**Maximum gap near the Fermi level and substitution energy across point defects in crystals that contain sulfur**

We look at 17 point defects in crystals that contain sulfur. Their maximum gap near the Fermi level and substitution energy were calculated with PBE+D3(BJ). The code was VASP.

| crystal | crystal structure | defect | max. gap near the Fermi level (eV) | substitution energy (eV) |
|---|---|---|---|---|
| SnS2 | CdI2 type | Hf-doped, cell of 27 atoms | 0.94 | -2.88 |
| W3MoSe7S | P3m1 | Ta-doped, cell of 36 atoms | 0.50 | -0.61 |
| WSeS | P-6m2 | V-doped, cell of 36 atoms | 0.76 | -0.28 |
| W4TeS7 | P3m1 | Mo-doped, cell of 36 atoms | 0.39 | -0.20 |
| Sb4Se3S3 | Pm | Cl-doped, cell of 40 atoms | 0.84 | 0.00 |
| Mo2SeS3 | P3m1 | F-doped, cell of 24 atoms | 0.27 | 0.04 |
| WMoTeS3 | P3m1 | V-doped, cell of 24 atoms | 0.22 | 0.05 |
| MoS2 | P6_3/mmc | W-doped, +0.75% biaxial strain in the (0001) plane, cell of 24 atoms | 0.77 | 0.16 |
| PtSnSeS3 | Pm | Ga-doped, cell of 24 atoms | 0.29 | 0.25 |
| Sb2TeSeS | R3m | Cl-doped, −1.5% biaxial strain in the (0001) plane, cell of 35 atoms | 0.36 | 0.31 |
| Ga4Se3S | P3m1 | Te-doped, cell of 32 atoms | 0.87 | 0.71 |
| CuBiSCl2 | Cmcm | I-doped, cell of 30 atoms | 0.46 | 1.03 |
| W3MoSe4S4 | P-6m2 | P-doped, cell of 36 atoms | 0.46 | 1.29 |
| MoSeS | Pm | I-doped, cell of 24 atoms | 0.50 | 1.33 |
| Al8Se7S | Cm | Pb-doped, cell of 32 atoms | 0.46 | 1.89 |
| SiS2 | P2_1/c | B-doped, cell of 36 atoms | 2.68 | 2.16 |
| WMoS4 | R3m | In-doped, cell of 24 atoms | 0.57 | 5.55 |

The highest substitution energy in the table belongs to In-doped WMoS4. The lowest belongs to Hf-doped SnS2. In this table, maximum gap near the Fermi level and substitution energy show no clear relation. All defects here are neutral. The energies refer to exchanging atoms with the pure elements.